**Distance to the site's neighbours and change in volume per atom for a set of point defects in crystals that contain nitrogen**

In this table, 16 point defects in crystals that contain nitrogen appear with their distance to the site's neighbours and change in volume per atom. None of the numbers were measured. All were calculated with PBE in VASP.

| crystal | crystal structure | defect | mean distance to neighbours (Å) | change in volume (%) |
|---|---|---|---|---|
| Zr4CN3 | R-3m | 16.7% S | 2.6808 | 5.709 |
| SiGeN2O | Cm | 16.7% Ga | 1.8887 | 3.224 |
| Ga2InN3 | R3 | 16.7% O | 2.1548 | 2.952 |
| ScAlGaN3 | P3m1 | Cd-doped, cell of 36 atoms | 2.2404 | 2.003 |
| Ga5InN6 | Pm | 16.7% C | 2.0352 | 1.695 |
| Si3N4 | I-43d | Ge-doped, cell of 28 atoms | 1.8570 | 1.467 |
| Zn2GeSnN4 | Pc | 12.5% C | 2.0664 | 1.027 |
| InAlN2 | R-3m | C-doped, cell of 28 atoms | 2.2175 | 0.968 |
| Al2Ga4P3N3 | P3m1 | S-doped, cell of 36 atoms | 2.3808 | 0.679 |
| TaN | WC type | Hf-doped, cell of 36 atoms | 2.2686 | 0.515 |
| VN | WC type | 5.56% C | 2.0688 | 0.367 |
| NbWCN | P3m1 | 11.1% Ti | 2.2621 | -0.436 |
| GaIn2N3 | P3m1 | Al-doped, cell of 36 atoms | 1.9804 | -0.580 |
| ScN | R-3m | 25% O, +2% biaxial strain in the (111) plane | 2.2781 | -0.672 |
| Ta2NbN3 | P-62c | 25% V | 2.1310 | -2.918 |
| Y2ScAlN4 | R3m | 25% Ti | 2.1892 | -5.934 |

Sorting the entries by distance to the site's neighbours does not put them in any recognisable order of change in volume per atom.